Crystals of three elements: extinction coefficient at 193 nm, refractive index at 193 nm and reflectance at 589 nm

Here are calculated values for 12 crystals of three elements, covering extinction coefficient at 193 nm, refractive index at 193 nm and reflectance at 589 nm, obtained with r2SCAN (shifted to the evGW@r2SCAN gap) using VASP 6.6.1.

| crystal | extinction coefficient at 193 nm | refractive index at 193 nm | reflectance at 589 nm (%) |
|---|---|---|---|
| Pb3Te2Se (I4/mmm) | 1.19 | 1.249 | 60.1 |
| BeGeP2 (I-42d) | 3.12 | 2.128 | 28.9 |
| CaWSe4 (I4_1/a) | 1.77 | 2.111 | 28.4 |
| MgGeP2 (I-42d) | 2.58 | 1.977 | 27.3 |
| CaAg2S2 (P-3m1) | 1.52 | 2.626 | 20.6 |
| Mg3ZnSe4 (P-43m) | 0.70 | 3.056 | 12.9 |
| Mg3ZnS4 (P-43m) | 0.30 | 2.684 | 10.8 |
| Si5SnN8 (Pm) | 0.14 | 2.340 | 10.3 |
| Li3BiO4 (I-43m) | 0.77 | 1.710 | 10.2 |
| CaWO4 (I4_1/a) | 0.00 | 2.266 | 9.6 |
| Li3NbO4 (I-43m) | 0.00 | 2.253 | 9.4 |
| SiC2N4 (Pn-3m) | 0.00 | 1.707 | 4.0 |

As a rough rule in this table, the reflectance at 589 nm is higher for crystals whose extinction coefficient at 193 nm is higher, although not every pair follows it. One pair that goes against the trend is MgGeP2 and Pb3Te2Se. The extinction coefficient at 193 nm is 2.58 for MgGeP2 and 1.19 for Pb3Te2Se, while the reflectance at 589 nm is 27.3 % and 60.1 %, so the reflectance at 589 nm of MgGeP2 is lower despite its higher extinction coefficient at 193 nm. Averaged over the 3 entries that contain oxygen, the extinction coefficient at 193 nm is 0.26, while the remaining crystals average 1.26.